Transverse speed of sound and minimum optical phonon frequency, crystals that contain magnesium

Entries: 9 crystals that contain magnesium. For each, transverse speed of sound and minimum optical phonon frequency as calculated with SevenNet-0+D3(BJ) (SevenNet).

\begin{tabular}{lrrr}
\hline
crystal & structure & transverse speed of sound (km/s) & min. optical phonon at Γ (cm⁻¹) \\
\hline
MgZnCd2Se4 & P3m1 & 1.60 & 26.1 \\
NaMgHI2 & P2/m & 1.76 & 40.4 \\
MgHf2O5 & Cmcm & 2.86 & 64.1 \\
MgZnSn2O6 & R3 & 3.02 & 124.5 \\
MgNb2O6 & P2\_1/c & 3.46 & 73.1 \\
Mg4ZnCdO6 & P2/m & 3.78 & 113.6 \\
MgTiO3 & R3c & 4.28 & 221.6 \\
Mg2ZrSiO6 & R3 & 4.38 & 186.5 \\
Mg2TiSiO6 & R3 & 4.80 & 207.9 \\
\hline
\end{tabular}

Where the minimum optical phonon frequency is higher, the transverse speed of sound is mostly higher too. MgZnSn2O6 vs MgNb2O6: the minimum optical phonon frequency of MgZnSn2O6 is higher (124.5 cm⁻¹ vs 73.1 cm⁻¹), its transverse speed of sound lower (3.02 km/s vs 3.46 km/s). Contrary to the trend. Mg2TiSiO6 has the highest transverse speed of sound in the table, 4.80 km/s. MgZnCd2Se4 has the lowest, 1.60 km/s.